We calculate energy above the bulk, layer spacing and mean nearest-neighbour distance for 12 sheets that contain sulfur with PET-OMat-S+D3(BJ), using UPET, and list them below.

```
crystal,form,energy above the bulk (J/m²),layer spacing (Å),mean nearest-neighbour distance (Å)
GaSBr,2 layers,0.257,7.729,2.463
Ga3Se2S,2 layers,0.294,7.891,2.410
GaInSeS,4 layers,0.304,7.998,2.511
GaIn3Se3S,2 layers,0.316,8.163,2.545
SiS2,4 layers,0.322,5.449,2.151
ZnPS3,2 layers,0.325,6.443,2.136
SiSnSe2S2,2 layers,0.329,6.032,2.438
Hf2TeSeS2,2 layers,0.419,6.217,2.614
ZrHfS4,3 layers,0.439,5.728,2.542
WMoS4,2 layers,0.524,6.143,2.402
TaReS4,2 layers,0.549,6.056,2.406
Cu2SO4,3 layers,0.607,3.641,1.605
```

At the top in layer spacing stands GaIn3Se3S with 8.163 Å, at the bottom Cu2SO4 with 3.641 Å. A higher energy above the bulk mostly comes with a smaller layer spacing. Exceptions exist, among them WMoS4 and SiS2. The energy above the bulk of WMoS4 is higher (0.524 J/m² versus 0.322 J/m²), while its layer spacing is larger (6.143 Å versus 5.449 Å). Splitting the table gives a mean layer spacing of 7.945 Å for the 4 crystals that contain gallium and 5.714 Å for the rest. The crystals GaIn3Se3S and SiS2 have nearly the same energy above the bulk, 0.316 J/m² and 0.322 J/m², but clearly different layer spacings, 8.163 Å and 5.449 Å.